In the table, calculated values of the formation energy and mean nearest-neighbour distance are given for 16 crystals of four elements. The calculations were performed with UPET at the PET-MAD-S 1.6 level. The mean atomic mass was determined from the formula of each crystal, not from the calculations.

```
crystal             formation energy (eV/atom)  mean atomic mass (u)  mean nearest-neighbour distance (Å)
K3MgCd2F9 (P-3m1)                      -3.0066                 35.83                               2.2473
Y3Sc2GaN6 (Cm)                         -1.6961                 42.53                               2.2403
K2GeSnCl6 (Pm)                         -1.5534                 48.22                               2.5902
MgScTe2I (I-4m2)                       -1.0900                 90.27                               2.8482
La2Pd3IrGe4 (P4mm)                     -0.8990                107.98                               2.6520
YAlGa4N6 (P3m1)                        -0.8933                 39.90                               1.9599
Cd4Te2SeS (Cm)                         -0.6534                101.98                               2.6507
BaAlGeH (P3m1)                         -0.6410                 59.49                               2.1509
Al3Ga3As2N4 (P3m1)                     -0.6249                 41.33                               1.9913
Al2Ga2InAs5 (R3m)                      -0.4826                 68.28                               2.4709
HfTi2NbSi4 (Pmm2)                      -0.4602                 59.93                               2.5969
CaGaSiH (P3m1)                         -0.4551                 34.72                               2.0691
LiTaAlP3 (Ama2)                        -0.4422                 51.30                               2.3933
Hf2TiWSi8 (C222)                       -0.4001                 67.78                               2.5740
GaIn2As2P (Imm2)                       -0.3825                 80.03                               2.5228
Al2GaSb2N (P3m1)                        0.0036                 63.54                               2.3068
```

Crystals with a higher mean atomic mass tend to have a larger mean nearest-neighbour distance as well. Al2GaSb2N goes against this: its mean atomic mass is higher than that of K2GeSnCl6 (63.54 u against 48.22 u), yet its mean nearest-neighbour distance is smaller (2.3068 Å against 2.5902 Å). An exception is likewise recorded for Al2Ga2InAs5 relative to HfTi2NbSi4. The higher mean atomic mass belongs to Al2Ga2InAs5, at 68.28 u against 59.93 u, yet a mean nearest-neighbour distance of 2.4709 Å is obtained for Al2Ga2InAs5, which is smaller than the 2.5969 Å of HfTi2NbSi4. Although BaAlGeH and HfTi2NbSi4 have almost equal mean atomic masses (59.49 u and 59.93 u), a clear difference in the mean nearest-neighbour distance is found, with 2.1509 Å against 2.5969 Å.